Calculated lattice parameter c and volume per atom of crystals of space group Pmm2 that contain chlorine

The data cover 8 crystals of space group Pmm2 that contain chlorine. Their lattice parameter c and volume per atom were computed in the unnamed code at the r2SCAN level.

| crystal | c (Å) | volume per atom (Å³) |
|---|---|---|
| Cs2Ca2Br3Cl3 | 7.8675 | 34.4 |
| Cs2Pb2Br3Cl3 | 8.2662 | 39.3 |
| Rb2Pb2IBr2Cl3 | 11.6762 | 40.4 |
| Cs2Cd2Br3Cl3 | 7.6456 | 31.6 |
| Cs2Pb2IBr2Cl3 | 11.6933 | 40.7 |
| CsRbPb2IBr2Cl3 | 11.6675 | 40.5 |
| Cs2Sn2Br3Cl3 | 8.1189 | 37.7 |
| Cs2Ba2Br3Cl3 | 8.6779 | 45.9 |

The volume per atom and the lattice parameter c tend to rise together. Where the volume per atom is larger, the lattice parameter c is mostly larger too. Cs2Ba2Br3Cl3 and Rb2Pb2IBr2Cl3 go against this tendency. Cs2Ba2Br3Cl3 has the larger volume per atom of the two (45.9 Å³ against 40.4 Å³). Yet its lattice parameter c is smaller (8.6779 Å against 11.6762 Å).

Among the crystals, 3 contain iodine. Their mean lattice parameter c is 11.6790 Å, against 8.1152 Å for the rest. Cs2Pb2IBr2Cl3 has the largest lattice parameter c, with 11.6933 Å. Cs2Cd2Br3Cl3 has the smallest, with 7.6456 Å.